## Exercise: maximum shift of a host atom and maximum gap near the Fermi level of fluorine vacancies in crystals that contain fluorine

This exercise uses calculated data for 13 fluorine vacancies in crystals that contain fluorine. The table gives maximum shift of a host atom and maximum gap near the Fermi level, obtained with r2SCAN in VASP 6.6.1.

<table>
<tr><th>crystal</th><th>crystal structure</th><th>defect</th><th>max. shift of a host atom (Å)</th><th>max. gap near the Fermi level (eV)</th></tr>
<tr><td>SrBiS2F</td><td>–</td><td>F vacancy, sheet, cell of 19 atoms</td><td>0.41</td><td>1.366</td></tr>
<tr><td>PbF2</td><td>Pnma</td><td>F vacancy (3-fold site), cell of 23 atoms</td><td>0.25</td><td>2.832</td></tr>
<tr><td>NaAuF4</td><td>I4/mcm</td><td>F vacancy, cell of 23 atoms</td><td>0.20</td><td>1.812</td></tr>
<tr><td>BaZnAsF</td><td>P4/nmm</td><td>F vacancy, cell of 31 atoms</td><td>0.19</td><td>0.461</td></tr>
<tr><td>K3SiF7</td><td>P4/mbm</td><td>F vacancy (3-fold site), cell of 43 atoms</td><td>0.11</td><td>3.647</td></tr>
<tr><td>BaCdPF</td><td>P4/nmm</td><td>F vacancy, cell of 31 atoms</td><td>0.11</td><td>1.143</td></tr>
<tr><td>ScF3</td><td>ReO3 type</td><td>F vacancy, cell of 31 atoms</td><td>0.06</td><td>5.489</td></tr>
<tr><td>H4NF</td><td>P6_3mc</td><td>F vacancy, cell of 35 atoms</td><td>0.04</td><td>5.155</td></tr>
<tr><td>Cs2SiF6</td><td>Fm-3m</td><td>F vacancy, cell of 35 atoms</td><td>0.04</td><td>5.004</td></tr>
<tr><td>K2NaAlF6</td><td>Fm-3m</td><td>F vacancy, cell of 39 atoms</td><td>0.04</td><td>5.516</td></tr>
<tr><td>BaSr3F8</td><td>Pm-3m</td><td>F vacancy, cell of 23 atoms</td><td>0.03</td><td>5.477</td></tr>
<tr><td>BaClF</td><td>P4/nmm</td><td>F vacancy, cell of 23 atoms</td><td>0.02</td><td>4.505</td></tr>
<tr><td>CaF2</td><td>fluorite</td><td>F vacancy, cell of 23 atoms</td><td>0.01</td><td>5.722</td></tr>
</table>

The largest maximum shift of a host atom in the table belongs to the F vacancy in SrBiS2F, at 0.41 Å. The smallest belongs to the F vacancy in CaF2, at 0.01 Å. The maximum gap near the Fermi level and the maximum shift of a host atom are roughly opposed here. A larger maximum gap near the Fermi level generally comes with a smaller maximum shift of a host atom. An example against the trend is the F vacancy in ScF3 compared with the F vacancy in BaClF. With 5.489 eV against 4.505 eV, the F vacancy in ScF3 has the larger maximum gap near the Fermi level. Its maximum shift of a host atom, however, is larger: 0.06 Å against 0.02 Å.